**Crystals of four elements compared by density and mean nearest-neighbour distance**

For 9 crystals of four elements, we calculated the density and mean nearest-neighbour distance with LDA in VASP, and the results are listed in the table. Unlike the other columns, the mean atomic mass needs no calculation, since the formula alone fixes it.

```
crystal              density (g/cm³)  mean nearest-neighbour distance (Å)  mean atomic mass (u)
YSc2AlN4 (P4/mmm)                4.8                                2.080                    33
VCrMo2N4 (P-3m1)                 8.2                                2.070                    44
Ba2AgSbO6 (I4/m)                 7.2                                2.128                    60
Ti3Pd3Si2Ge (P-62m)              7.5                                2.486                    66
BaSrHf2O6 (P4/mmm)               8.2                                2.206                    68
AlGaInAs3 (Pmm2)                 5.1                                2.461                    73
HfTiRu2N2 (P4mm)                10.5                                2.076                    76
Ga3InSb2As2 (Amm2)               5.7                                2.529                    90
AlGa4In3Sb8 (R3m)                5.6                                2.660                   102
```

In most cases, going to a crystal with a higher mean atomic mass also brings a larger mean nearest-neighbour distance. A counterexample is HfTiRu2N2, which has a higher mean atomic mass than Ti3Pd3Si2Ge (76 u against 66 u) and still a mean nearest-neighbour distance that is smaller (2.076 Å against 2.486 Å). If we sort the table by mean nearest-neighbour distance, AlGa4In3Sb8 comes out on top with 2.660 Å and VCrMo2N4 at the bottom with 2.070 Å.